# Crystals that contain vanadium: calculated net spin moments per atom

For 11 crystals that contain vanadium, the net spin moments per atom were calculated with LDA, using VASP 6.6.1, and are summarised in the table. All calculations were performed on structures relaxed with r2SCAN. Mean atomic masses were determined from the formulae and are not outputs of the calculations.

\begin{tabular}{lrr}
\hline
crystal & mean atomic mass (u) & net moment per atom (μB) \\
\hline
VCuBr2F (P2/m) & 59 & 0.600 \\
VCuCl2F (P2/m) & 41 & 0.600 \\
VO2 (Pnma) & 28 & 0.335 \\
V2IrRuO6 (R3) & 49 & 0.300 \\
V2CoRuO6 (R3) & 36 & 0.297 \\
LiV2O4 (spinel) & 25 & 0.270 \\
Zr2VWO8 (Cmmm) & 45 & 0.238 \\
HfTiV2O8 (Pm) & 38 & 0.167 \\
HfVO4 (Pmc2\_1) & 49 & 0.163 \\
SrMgZrVO6 (F-43m) & 35 & 0.091 \\
HfTi2VO8 (Pm) & 38 & 0.083 \\
\hline
\end{tabular}

For the crystals listed, the mean atomic mass shows no clear dependence on the net spin moment per atom. A mean net spin moment per atom of 0.138 μB is obtained for the 3 crystals that contain hafnium, compared with 0.341 μB for the rest.